Results for crystals that contain niobium: Sommerfeld coefficient, maximum instantaneous d-shell moment and maximum lasting d-shell moment

For 18 crystals that contain niobium, the table gives the Sommerfeld coefficient, maximum instantaneous d-shell moment and maximum lasting d-shell moment as calculated with PBEsol+DMFT in w2dynamics 1.1.5 on the bands of Quantum ESPRESSO 7.5. The geometries come from an earlier relaxation with r2SCAN. The calculations assume a paramagnet at 600 K.

```
crystal     structure  Sommerfeld coefficient γ (mJ/(K²·mol of atoms))  max. instantaneous moment of a d shell (μB)  max. lasting moment of a d shell (μB)
HfNbIr6         Fm-3m                                              1.3                                        1.695                                  0.000
TaNbW2        Heusler                                              1.6                                        1.700                                  0.000
TaNbSi           Fmmm                                              1.3                                        1.726                                  0.060
TaNb2WC2         P3m1                                              1.0                                        1.685                                  0.061
Nb2Mo2CN3        P3m1                                              0.7                                        1.685                                  0.069
TaNbSi2C4        P3m1                                              0.9                                        1.620                                  0.087
Nb4N3          I4/mmm                                              1.1                                        1.630                                  0.088
TiTaNb2C2        P3m1                                              1.8                                        1.682                                  0.097
Hf3NbN4          Pmmm                                              0.8                                        1.611                                  0.103
NbPt2          I4/mmm                                              1.3                                        1.685                                  0.113
Ta2Nb2CN3        P3m1                                              1.3                                        1.643                                  0.122
HfNbN2           Pmm2                                              1.5                                        1.579                                  0.127
NbNi4P2      P4_2/mnm                                              1.9                                        1.745                                  0.128
Nb15In          Pm-3m                                              3.1                                        1.750                                  0.133
BaSrTiNbO6      F-43m                                              0.8                                        1.430                                  0.142
NbPd           P4/nmm                                              2.2                                        1.760                                  0.147
NbS         rock salt                                              2.6                                        1.773                                  0.245
NbAl6Mo        P4/mmm                                              1.5                                        1.755                                  0.465
```

Crystals with a larger Sommerfeld coefficient tend to have a larger maximum instantaneous d-shell moment as well. An exception is HfNbN2: its Sommerfeld coefficient is larger than that of Nb2Mo2CN3 (1.5 mJ/(K²·mol of atoms) against 0.7 mJ/(K²·mol of atoms)), yet its maximum instantaneous d-shell moment is smaller (1.579 μB against 1.685 μB). No crystal in the table exceeds the maximum instantaneous d-shell moment of NbS (1.773 μB), and none falls below that of BaSrTiNbO6 (1.430 μB).